Calculations with optB88-vdW in SIESTA gave the maximum atomic spin moments of the 10 crystals that contain nickel in this table. The structures had been relaxed beforehand with a different method, r2SCAN. The mean atomic mass follows directly from the formula and is not a calculated value.

\begin{tabular}{lrrr}
\hline
crystal & structure & mean atomic mass (u) & max. spin moment of an atom (μB) \\
\hline
InNi3 & P6\_3/mmc & 73 & 0.16 \\
Fe2NiSn & F-43m & 72 & 2.77 \\
NiBiO3 & R3m & 63 & 0.21 \\
FeCo8Ni3 & P-31m & 59 & 2.50 \\
Ba6Ni5O15 & R32 & 52 & 1.51 \\
FeCoNi6B4 & Amm2 & 43 & 2.08 \\
NbNiO4 & P2/c & 36 & 0.76 \\
TiNi2O4 & spinel & 33 & 1.53 \\
Cr2NiO4 & spinel & 32 & 2.62 \\
NaNiO2 & C2/m & 28 & 0.72 \\
\hline
\end{tabular}

The maximum atomic spin moment gives no clear guide to the mean atomic mass here. The maximum atomic spin moment of Ba6Ni5O15, 1.51 μB, is close to that of TiNi2O4, 1.53 μB. The mean atomic mass is not: 52 u for Ba6Ni5O15, 33 u for TiNi2O4. Averaged over the 3 crystals that contain iron, the maximum atomic spin moment is 2.45 μB, against 1.07 μB for the others. The maximum atomic spin moment ranges from 0.16 μB for InNi3 to 2.77 μB for Fe2NiSn.